# Calculated mean nearest-neighbour distance and density for crystals that contain tellurium

The values in the following table, the mean nearest-neighbour distance and density of 14 crystals that contain tellurium, were obtained from r2SCAN+rVV10 calculations in VASP 6.6.1. The mean atomic mass needs no calculation of the crystal, since it follows from the formula alone.

| crystal | structure | mean nearest-neighbour distance (Å) | mean atomic mass (u) | density (g/cm³) |
|---|---|---|---|---|
| Bi4AsTe4Br | C2/m | 3.0436 | 150 | 7.5 |
| GaBi2SbTe6 | Cm | 2.9224 | 138 | 6.9 |
| HfTeSe | P6_3mc | 2.7541 | 128 | 7.6 |
| ReMo3Te8 | Pmm2 | 2.7046 | 125 | 8.0 |
| Sn2Te | Cmcm | 2.8048 | 122 | 5.6 |
| VWMo2Te8 | Pmm2 | 2.7043 | 121 | 7.8 |
| PtMoTe2Se2 | Pm | 2.5628 | 117 | 8.1 |
| GeTe2 | CdI2 type | 2.8987 | 109 | 6.7 |
| GeTe | R3m | 2.8203 | 100 | 6.1 |
| Ga3BiTe2Se4 | Cm | 2.5252 | 99 | 5.9 |
| W2TeS3 | P3m1 | 2.4680 | 99 | 8.3 |
| TiMoTe2Se2 | P3m1 | 2.6179 | 93 | 6.4 |
| Sn2TeSeS2 | P3m1 | 2.6830 | 85 | 5.4 |
| Cr2TeI2O | Pmm2 | 2.4781 | 84 | 5.4 |

The mean nearest-neighbour distance and the mean atomic mass largely go together: a larger mean nearest-neighbour distance usually comes with a higher mean atomic mass. Not every pair fits, however. Compared with ReMo3Te8, GeTe2 has the larger mean nearest-neighbour distance, 2.8987 Å against 2.7046 Å, and still its mean atomic mass of 109 u is lower than the 125 u of ReMo3Te8. The same departure appears when GeTe is set against VWMo2Te8, since GeTe has the larger mean nearest-neighbour distance of the two (2.8203 Å versus 2.7043 Å) while its mean atomic mass is lower, at 100 u as opposed to 121 u. Among these crystals, W2TeS3 has the smallest mean nearest-neighbour distance, 2.4680 Å, and Bi4AsTe4Br the largest, 3.0436 Å.